### Calculated formation energy and minimum direct gap for crystals that contain arsenic

The table lists the formation energy and minimum direct gap of 9 crystals that contain arsenic, calculated with PBE in GPAW. Unlike the other columns, the mean atomic mass follows directly from the formula.

| crystal | structure | formation energy (eV/atom) | mean atomic mass (u) | minimum direct gap (eV) |
|---|---|---|---|---|
| Al3Sb2As | P-4m2 | −0.25 | 67 | 0.76 |
| Cs2PdAs2 | Cmcm | −0.53 | 104 | 1.04 |
| AlIn2As3 | Cc | −0.32 | 80 | 0.19 |
| AlAsO4 | I-4 | −1.92 | 28 | 4.26 |
| Al2InAsP2 | I-4m2 | −0.45 | 51 | 1.60 |
| Al4As3P | Cm | −0.52 | 45 | 1.76 |
| As2Te3 | C2/m | −0.02 | 107 | 0.57 |
| Ca2Mg4Bi3As | Cm | −0.63 | 88 | 0.49 |
| RbMg2AsS | I-4m2 | −0.80 | 48 | 0.96 |

- A larger minimum direct gap mostly goes with a lower mean atomic mass.
- Cs2PdAs2 runs against this: its minimum direct gap is larger than that of Al3Sb2As (1.04 eV against 0.76 eV), yet its mean atomic mass is higher (104 u against 67 u).
- AlAsO4 has the largest minimum direct gap in the table (4.26 eV). The smallest belongs to AlIn2As3 (0.19 eV).